# Table of volume per atom and density: crystals of space group P-3m1

Calculated with LDA in GPAW: volume per atom and density of 16 crystals of space group P-3m1.

| crystal | volume per atom (Å³) | density (g/cm³) |
|---|---|---|
| TaMoC2 | 10.6 | 11.738 |
| SiSn | 26.1 | 4.662 |
| ZnPtGe2 | 17.1 | 9.877 |
| Sc3Rh2Ru | 15.6 | 7.853 |
| Cs2ZrF6 | 17.6 | 4.949 |
| CrMoC2 | 9.1 | 7.884 |
| BeS | 15.0 | 2.268 |
| Zr2HfS6 | 17.9 | 5.717 |
| Mg2CdO3 | 10.2 | 5.690 |
| AgPt | 15.2 | 16.506 |
| BaCa2Bi2 | 38.0 | 5.558 |
| GeSn2S3 | 21.4 | 5.248 |
| CaHg2Sb2 | 27.2 | 8.370 |
| Bi2SbTe3 | 30.4 | 8.399 |
| Ba2TiNbS6 | 21.6 | 4.681 |
| AlCo2Pb2 | 18.1 | 10.250 |

No clear link between volume per atom and density appears here. The density follows from two numbers. Divide the mean atomic mass (u) by the volume per atom (Å³) and multiply by 1.6605 for g/cm³.

The density ranges from 2.268 g/cm³ for BeS to 16.506 g/cm³ for AgPt. With volume per atom values of 15.0 Å³ and 15.2 Å³, BeS and AgPt are almost alike. In density they are not: 2.268 g/cm³ against 16.506 g/cm³.